## Table of band gaps: crystals that contain oxygen

Calculated with PBEsol in VASP 6.6.1, the band gaps of 7 crystals that contain oxygen are listed here. The mean atomic mass is not a calculated result but follows from the formula. Band gaps calculated with PBEsol are usually smaller than measured ones.

| crystal | structure | band gap (eV) | mean atomic mass (u) |
|---|---|---|---|
| Sc2TeSeO | R3m | 0.00 | 62.50 |
| Zr2HfWO8 | P-4m2 | 0.00 | 56.06 |
| NaWO3 | cubic perovskite | 0.00 | 50.97 |
| TaFePb2O6 | I4/m | 0.16 | 74.72 |
| Zr3SnO8 | Pm-3m | 0.38 | 43.36 |
| Sc4In2O9 | Cm | 2.77 | 36.90 |
| Y2Sc4O9 | R3 | 3.65 | 33.44 |

Broadly, mean atomic mass falls as band gap rises. An exception is TaFePb2O6. Its band gap, 0.16 eV, is larger than that of Zr2HfWO8, 0.00 eV, but its mean atomic mass, 74.72 u, is higher than the 56.06 u of Zr2HfWO8. The band gap averages 2.14 eV among the 3 crystals that contain scandium and 0.14 eV among the rest.